This entry collects distance to the site's neighbours and density of states near the Fermi level for 13 point defects in crystals that contain carbon. The values come from PBEsol calculations carried out in VASP 6.6.1.

| crystal | crystal structure | defect | mean distance to neighbours (Å) | DOS within 0.4 eV of the Fermi level (states/eV per atom) |
|---|---|---|---|---|
| Zr2Hf3C5 | R-3m | 16.7% Sc | 2.3357 | 0.17 |
| Hf2CN | R-3m | O-doped, cell of 28 atoms | 2.3362 | 0.22 |
| MoC | WC type | 5.56% Mn | 2.1266 | 0.22 |
| Ta3AlC2 | P6_3/mmc | 5.56% W | 2.1899 | 0.22 |
| Hf2TaNbC4 | P2/m | 25% B | 2.2937 | 0.26 |
| Y2H2C | P-3m1 | Si-doped, cell of 30 atoms | 2.7272 | 0.28 |
| Zr2InC | P6_3/mmc | Sn-doped, cell of 32 atoms | 3.2374 | 0.31 |
| Ti3Nb3Al2C4 | P3m1 | 8.33% N | 2.1509 | 0.33 |
| TiTaCN | R3m | 14.3% P | 2.3562 | 0.34 |
| NbC | rock salt | 12.5% Cl | 2.4611 | 0.44 |
| ZrMoCS | P-6m2 | 25% P | 2.5275 | 0.47 |
| TiCrCN | R3m | 14.3% W, +2% biaxial strain in the (0001) plane | 2.1265 | 0.57 |
| ZrWC2 | P-6m2 | 25% Hf | 2.3433 | 0.58 |

Within this set, the distance to the site's neighbours and the density of states near the Fermi level vary largely independently of each other. Crystals that contain hafnium, of which there are 3, have a mean density of states near the Fermi level of 0.22 states/eV per atom. The rest average 0.38 states/eV per atom. Zr2Hf3C5 with 16.7% Sc and ZrWC2 with 25% Hf have almost the same distance to the site's neighbours (2.3357 Å and 2.3433 Å) but clearly different values of density of states near the Fermi level (0.17 states/eV per atom and 0.58 states/eV per atom). The density of states near the Fermi level is highest for ZrWC2 with 25% Hf, at 0.58 states/eV per atom, and lowest for Zr2Hf3C5 with 16.7% Sc, at 0.17 states/eV per atom.